Below you will find 6 crystals that contain arsenic. Their band gaps were calculated with PBEsol, and ABINIT was the program used. The column with the mean atomic mass is worked out from the formula and is not an output of the calculations.

```
crystal          mean atomic mass (u)  band gap (eV)
Ga3Sb2As (P3m1)                    88           0.00
Ga5SbAs4 (R3m)                     77           0.00
Ga5InAs4P2 (Pm)                    69           0.51
Ga3InAsP3 (Cm)                     61           0.90
AlGa4As2P3 (Cm)                    55           1.31
Al4GaAs2P3 (Cm)                    42           1.16
```

As a general pattern, the mean atomic mass tends to be lower where the band gap is larger. Some crystals may not follow it. Exceptions do occur, such as AlGa4As2P3 compared with Al4GaAs2P3. With 1.31 eV against 1.16 eV, AlGa4As2P3 has the larger band gap, but its mean atomic mass (55 u) is higher than that of Al4GaAs2P3 (42 u).